# Crystals that contain silicon: densities of states near the Fermi level

The table lists the densities of states near the Fermi level of 13 crystals that contain silicon, calculated with AM05 in VASP. The structures had been relaxed beforehand with PBE. Unlike the other columns, the mean atomic mass follows directly from the formula.

```
crystal    structure  DOS within 0.2 eV of the Fermi level (states/eV per atom)  mean atomic mass (u)
Pt2SiGe       P2_1/m                                                      0.266                   123
PtSi           P2_13                                                      0.229                   112
HfPtSi2       Pmn2_1                                                      0.300                   107
WSiGe           I4mm                                                      0.165                    95
Pd4SiGe        P-6m2                                                      0.513                    88
Ru4SiGe        P-6m2                                                      1.411                    84
ZrSiSnC         P3m1                                                      0.548                    63
PdRuSi4         R-3m                                                      0.357                    53
Ni4Si3Ge          R3                                                      0.366                    49
Si2GeSnP4        I-4                                                      0.329                    46
ZnSi2GeP4        I-4                                                      0.243                    40
TiSi            Pnma                                                      0.315                    38
TaSi4C5         Imm2                                                      0.196                    35
```

In this table, mean atomic mass and density of states near the Fermi level show no clear relation.